The table lists the density and mean nearest-neighbour distance of 19 crystals that contain antimony, calculated with rev-vdW-DF2 in CP2K. The mean atomic mass column was determined from the composition alone and did not depend on the calculations.

| crystal | structure | density (g/cm³) | mean nearest-neighbour distance (Å) | mean atomic mass (u) |
|---|---|---|---|---|
| Y2Pt2SbAs | R3m | 9.2 | 2.785 | 127.4 |
| InGe2SbTe5 | Cm | 6.0 | 2.863 | 113.3 |
| LiAuSb | P-43m | 7.9 | 2.813 | 108.6 |
| SbAsTe2Se | Imm2 | 6.2 | 2.969 | 106.2 |
| YSb | rock salt | 5.9 | 3.099 | 105.3 |
| In4Sb3N | P-43m | 5.7 | 2.505 | 104.8 |
| ScSb3Te3Se3 | R3m | 5.7 | 2.920 | 103.0 |
| ZrGeSb | P4/nmm | 7.2 | 2.881 | 95.2 |
| Al3In2Sb5 | Imm2 | 4.7 | 2.723 | 91.9 |
| In3GeSbSe7 | P3m1 | 5.8 | 2.776 | 91.0 |
| GaIn2SbAs4 | I-4 | 5.0 | 2.612 | 90.1 |
| Ge2SnSb2Se6 | R3m | 5.5 | 2.790 | 89.2 |
| Al5InSb6 | P3m1 | 4.3 | 2.716 | 81.7 |
| AlIn3Sb2N2 | Cmm2 | 5.8 | 2.252 | 80.4 |
| Al3GaSb4 | Amm2 | 4.4 | 2.695 | 79.7 |
| AlGaSbAs | Pmm2 | 4.5 | 2.561 | 73.3 |
| Ge2BiSbS5 | R3m | 4.9 | 2.669 | 70.7 |
| Al2In2SbP3 | Amm2 | 4.0 | 2.488 | 62.3 |
| VSbAs2F2 | P-6m2 | 5.8 | 2.546 | 60.1 |

In most cases, a higher density was accompanied by a higher mean atomic mass. The trend was broken by VSbAs2F2 and Al3In2Sb5: although the density was higher for VSbAs2F2 (5.8 g/cm³) than for Al3In2Sb5 (4.7 g/cm³), the mean atomic mass of VSbAs2F2 was lower, at 60.1 u against 91.9 u. Al3In2Sb5 has heavier atoms than VSbAs2F2 but is still less dense. The reason is that its atoms take up more room, at 32.5 Å³ per atom compared with 17.2 Å³.